# Crystals that contain selenium: band gaps

The band gaps tabulated here were calculated for 16 crystals that contain selenium. The calculations used vdW-DF-C09 and were run in SIESTA. Each structure had already been relaxed with r2SCAN+D3(BJ), and these calculations were performed on the resulting geometries. The mean atomic mass listed here requires no calculation beyond averaging the atomic masses in the formula.

| crystal | structure | mean atomic mass (u) | band gap (eV) |
|---|---|---|---|
| Y2Bi2Te3Se3 | Cm | 122 | 1.04 |
| CdSnTeSe | R3m | 109 | 0.15 |
| ZrHf4Se10 | C2/m | 106 | 0.44 |
| GaIn5Te3Se3 | Cm | 105 | 0.33 |
| TiPtSe4 | P2/m | 93 | 0.00 |
| TaMo3Se8 | Cm | 92 | 0.00 |
| Pd4Se7S | P3m1 | 84 | 0.00 |
| Zr3TiSe8 | Pmm2 | 79 | 0.40 |
| NbW3SeS7 | Cm | 79 | 0.00 |
| PdSeS | P3m1 | 72 | 0.00 |
| ZrSeS | P6_3mc | 67 | 0.68 |
| Zr3TiSe4S4 | Cm | 64 | 0.27 |
| Ga2SeS | R3m | 63 | 1.28 |
| Zr3Se2S4 | P-1 | 62 | 0.59 |
| NbBSe | R-3m | 61 | 0.00 |
| Pd4SeS7 | P3m1 | 61 | 0.00 |

Averaged over the 3 crystals that contain palladium, the band gap is 0.00 eV. For the remaining crystals the average is 0.40 eV. In this table the band gap and the mean atomic mass vary without any obvious connection to one another.